## Computed net spin moment per atom, surface energy, mean nearest-neighbour distance and work function for a set of films that contain chromium

We compute the net spin moment per atom, surface energy, mean nearest-neighbour distance and work function of 12 films that contain chromium with PBE, using VASP, and collect the results in the table below.

```
crystal         crystal structure    film  net moment per atom (μB)  surface energy (J/m²)  mean nearest-neighbour distance (Å)  work function (eV)
CrMoO4(100)                  Cmmm   6.5 Å                     0.416                   0.83                                1.871                 5.7
TiCrO4(010)                  Cmmm  13.0 Å                     0.333                   0.38                                1.881                 6.0
TaCrO4(100)                  Cmmm   6.5 Å                     0.468                   1.27                                1.893                 5.1
CrMoSiGe(001)                P2_1  14.5 Å                     0.318                   2.19                                2.442                 4.2
Cr2SbAs(11-20)              P-6m2   7.6 Å                     1.447                   1.01                                2.539                 4.6
MnCrSe2(10-10)              P-3m1   9.9 Å                     1.953                   0.52                                2.609                 4.6
CrNiTe2(010)                 Imm2  11.4 Å                     0.825                   0.65                                2.626                 4.5
Zn2CrTe3(010)                Imm2  19.8 Å                     0.667                   0.22                                2.656                 4.8
CrSb(11-20)             NiAs type   6.0 Å                     1.519                   1.09                                2.694                 4.5
CrSb2(010)                   Pnnm   6.9 Å                     1.151                   0.74                                2.761                 4.7
CrGeTe2(10-10)              P-3m1   7.2 Å                     0.986                   0.20                                2.800                 4.3
CrTe(10-10)             NiAs type   3.6 Å                     2.000                   0.37                                2.810                 4.6
```

CrTe(10-10) has the largest net spin moment per atom in the table (2.000 μB), and CrMoSiGe(001) has the smallest net spin moment per atom (0.318 μB). The mean nearest-neighbour distance and the net spin moment per atom follow a common trend: where the mean nearest-neighbour distance is larger, the net spin moment per atom is usually larger too. CrGeTe2(10-10) and MnCrSe2(10-10) illustrate a departure: the mean nearest-neighbour distance is 2.800 Å for CrGeTe2(10-10) and 2.609 Å for MnCrSe2(10-10), but the net spin moment per atom of CrGeTe2(10-10) (0.986 μB) is smaller than that of MnCrSe2(10-10) (1.953 μB). The trend also fails for Zn2CrTe3(010) relative to Cr2SbAs(11-20). For Zn2CrTe3(010) we obtain a mean nearest-neighbour distance of 2.656 Å and a net spin moment per atom of 0.667 μB, and for Cr2SbAs(11-20) the values are 2.539 Å and 1.447 μB. Thus Zn2CrTe3(010) has the larger mean nearest-neighbour distance but the smaller net spin moment per atom. The net spin moment per atom separates MnCrSe2(10-10) (1.953 μB) from CrNiTe2(010) (0.825 μB), even though their mean nearest-neighbour distance nearly matches (2.609 Å and 2.626 Å).